Calculations with PBEsol in VASP gave the band gaps shown below for 17 crystals that contain scandium. The crystal structures were relaxed beforehand with a different method, PBE. The column for mean atomic mass follows directly from each formula and involves no calculation of the crystal.

```
crystal       structure  band gap (eV)  mean atomic mass (u)
ScAl3N4           P-43m          3.154                  22.7
Cs2ScInBr6        Fm-3m          2.352                  90.5
Sc2AlGaN4          Pmm2          1.332                  30.3
Sr2ScNbO6        P4/mmm          0.767                  40.9
KScTeS              R3m          0.683                  60.9
Y2Sc3Al2InN8       Pmm2          0.646                  37.1
Sc2AlN3           P-3m1          0.317                  26.5
Y2Sc2Al3N7         R-3m          0.279                  31.9
Sc2GeTe3Se         Imm2          0.271                  89.2
Sc2GeTe4          I-4m2          0.181                  96.1
Sc2FeSe4         spinel          0.000                  65.9
Sc2Nb2AgAu           Cm          0.000                  96.8
ScHf2V             Pmm2          0.000                 113.2
ScZnAlPd          F-43m          0.000                  60.9
ScTa2V             Pmm2          0.000                 114.4
Lu3ScAg4          Im-3m          0.000                 125.2
ScIrSi3            I4mm          0.000                  64.3
```

Crystals with a larger band gap mostly have a lower mean atomic mass. Cs2ScInBr6 departs from the tendency relative to Y2Sc2Al3N7: a larger band gap (2.352 eV against 0.279 eV) with a higher mean atomic mass (90.5 u against 31.9 u).